**Screening sheets that contain oxygen by band gap, mean nearest-neighbour distance and electron affinity**

This screening covered 19 sheets that contain oxygen. Their band gap, mean nearest-neighbour distance and electron affinity were computed with PBE+D3(BJ) in VASP 6.6.1 and are collected in the table.

| crystal | form | band gap (eV) | mean nearest-neighbour distance (Å) | electron affinity (eV) |
|---|---|---|---|---|
| Si3As2O9 | single layer | 5.30 | 1.66 | 1.501 |
| HfO2 | 2 layers | 4.76 | 2.10 | 3.111 |
| ZrHfO4 | 2 layers | 4.38 | 2.10 | 3.445 |
| CdMoTeO6 | single layer | 3.27 | 1.88 | 4.798 |
| SrBi2O4 | single layer | 2.98 | 2.15 | 1.672 |
| BiClO | single layer | 2.79 | 2.57 | 4.642 |
| Bi2BrClO2 | 2 layers | 2.41 | 2.59 | 4.821 |
| TeO2 | 2 layers | 2.32 | 1.94 | 3.546 |
| SnO2 | parallel, O over a deeper O | 2.28 | 2.12 | 6.006 |
| AgSO3F | 2 layers | 2.18 | 1.61 | 4.586 |
| LiIO4 | 3 layers | 1.97 | 1.84 | 6.700 |
| V2MoSiO10 | single layer | 1.94 | 1.67 | 6.362 |
| MnC2O6 | single layer | 1.71 | 1.36 | 6.732 |
| PtO2 | turned 180°, O over O | 1.54 | 2.05 | 5.393 |
| Ge2CO2 | 5 layers | 1.48 | 1.85 | 6.034 |
| CuAuO4F2 | 2 layers | 1.01 | 1.63 | 6.001 |
| Tl2O | 2 layers | 0.97 | 2.56 | 3.720 |
| NiO2 | 3 layers | 0.92 | 1.88 | 7.063 |
| NiPtO4 | single layer | 0.54 | 1.93 | 6.793 |

Si3As2O9 and NiO2 mark the lower and upper limits of the electron affinity, with 1.501 eV and 7.063 eV respectively. There is a general trend for the electron affinity to fall as the band gap rises, although it does not hold for every crystal. SnO2 goes against the trend when set beside Tl2O. Its band gap is larger, 2.28 eV against 0.97 eV, while its electron affinity is larger, 6.006 eV against 3.720 eV.